**Crystals that contain tellurium: calculated band gaps**

The following table summarizes the band gaps of 7 crystals that contain tellurium, as calculated with the unnamed plane-wave code at the PBEsol level. No calculation is involved in the mean atomic mass, which is fixed by the formula of each compound.

| crystal | structure | mean atomic mass (u) | band gap (eV) |
|---|---|---|---|
| TeO2 | Pbca | 53.2 | 2.07 |
| TeO2 | fluorite | 53.2 | 0.73 |
| GaGeTe | R-3m | 90.0 | 0.12 |
| Bi4Te3 | R-3m | 174.1 | 0.03 |
| SnSb2Te4 | R-3m | 124.7 | 0.03 |
| RuTe2 | Pnnm | 118.8 | 0.32 |
| Cr2CuTe4 | spinel | 96.8 | 0.00 |

On the whole, crystals with a larger band gap are found to have a lower mean atomic mass. This tendency does not hold for Bi4Te3 and Cr2CuTe4. Although Bi4Te3 has the larger band gap of the two (0.03 eV against 0.00 eV), its mean atomic mass, 174.1 u, is higher than that of Cr2CuTe4, 96.8 u. Among the crystals considered, TeO2 (Pbca) has the largest band gap, at 2.07 eV, while the smallest band gap, 0.00 eV, is obtained for Cr2CuTe4.